The table below lists the volume per atom, band gap and formation energy of 19 crystals that contain magnesium, all calculated with WC in SIESTA.

| crystal | volume per atom (Å³) | band gap (eV) | formation energy (eV/atom) |
|---|---|---|---|
| Na4MgCd (I422) | 30.670 | 0.000 | 0.0288 |
| Mg3Sb2P4 (P-43m) | 25.736 | 0.000 | −0.0555 |
| MgCuAg (Imma) | 16.425 | 0.000 | −0.0971 |
| Mg4In8SbAs3 (Cm) | 25.204 | 0.000 | −0.1257 |
| MgGa2Sb2 (R-3m) | 26.388 | 0.000 | −0.1343 |
| MgGa2Te4 (I-4) | 31.812 | 1.343 | −0.4390 |
| MgSnTeSe (R3m) | 26.809 | 0.145 | −0.7175 |
| MgZn2CdSe4 (P-42m) | 25.350 | 1.334 | −0.7460 |
| MgZn2Si3N6 (P31m) | 10.643 | 0.987 | −0.8671 |
| MgZnSe2 (Pmn2_1) | 24.813 | 1.887 | −0.9267 |
| Mg3SnSe4 (Pm-3m) | 22.695 | 0.000 | −1.0666 |
| Mg3CdSe4 (Cm) | 27.328 | 1.950 | −1.1031 |
| Mg5Cd3S8 (P222) | 23.577 | 2.400 | −1.2101 |
| Mg2Ge5SnO8 (Pm) | 13.708 | 1.066 | −1.5102 |
| MgHfN2 (I4_1/amd) | 11.141 | 0.687 | −1.8232 |
| MgZn3O4 (Pm-3m) | 9.645 | 1.263 | −1.8757 |
| MgZn2O3 (I-4m2) | 11.913 | 1.520 | −1.9345 |
| Mg2TiGeO6 (C2/m) | 9.579 | 2.271 | −2.5449 |
| Mg3ZnO4 (R-3m) | 9.554 | 3.297 | −2.6339 |

Crystals with a higher formation energy mostly have a smaller band gap, though not in every case. MgGa2Te4 and Mg3SnSe4 go against this. MgGa2Te4 has the higher formation energy of the two (−0.4390 eV/atom against −1.0666 eV/atom), yet its band gap is larger: 1.343 eV against 0.000 eV. MgZnSe2 and MgHfN2 are another exception: MgZnSe2 has the higher formation energy (−0.9267 eV/atom against −1.8232 eV/atom), yet its band gap is larger (1.887 eV against 0.687 eV). Splitting the table: 3 crystals contain antimony, and their mean band gap is 0.000 eV, against 1.259 eV for the remaining ones.